**Distance to the site's neighbours and substitution energy of niobium-doped crystals that contain oxygen**

Below are the distance to the site's neighbours and substitution energy of 10 niobium-doped crystals that contain oxygen. Each value comes from an r2SCAN calculation carried out in the unnamed code.

| crystal | crystal structure | defect | mean distance to neighbours (Å) | substitution energy (eV) |
|---|---|---|---|---|
| Na2MoO4 | spinel | Nb-doped, cell of 56 atoms | 1.856 | 1.09 |
| WO3 | Pmmn | Nb-doped, −1% biaxial strain in the (100) plane, cell of 32 atoms | 1.964 | 0.27 |
| HfTi3O8 | Cm | Nb-doped, cell of 36 atoms | 1.994 | 1.43 |
| La2Ti2O7 | Fd-3m | Nb-doped, cell of 44 atoms | 2.001 | 1.62 |
| Zr3HfO8 | I-42m | Nb-doped, cell of 48 atoms | 2.004 | 3.33 |
| PbO2 | Pa-3 | Nb-doped, cell of 48 atoms | 2.015 | -7.08 |
| Ba3ZrHf2O9 | P4/mmm | Nb-doped, cell of 30 atoms | 2.055 | 3.19 |
| Ti4O5 | I4/m | Nb-doped, cell of 36 atoms | 2.148 | 1.80 |
| HfGeO4 | I4_1/a | Nb-doped, cell of 24 atoms | 2.176 | 3.57 |
| LiTaO3 | R3c | Nb-doped, cell of 40 atoms | 2.189 | 3.45 |

On the whole, the substitution energy is higher where the distance to the site's neighbours is larger, although the rule is not strict. Nb-doped PbO2 and Nb-doped HfTi3O8 provide a counterexample. The distance to the site's neighbours of Nb-doped PbO2 is larger (2.015 Å against 1.994 Å), but the substitution energy of Nb-doped PbO2 is lower (-7.08 eV against 1.43 eV). Of the crystals in the table, Nb-doped LiTaO3 has the largest distance to the site's neighbours, at 2.189 Å, while Nb-doped Na2MoO4 has the smallest, at 1.856 Å. Although the distance to the site's neighbours of Nb-doped Zr3HfO8 (2.004 Å) is close to that of Nb-doped PbO2 (2.015 Å), their substitution energies differ clearly: 3.33 eV against -7.08 eV. All defects considered here are neutral, with energies given for atoms exchanged with the pure elements.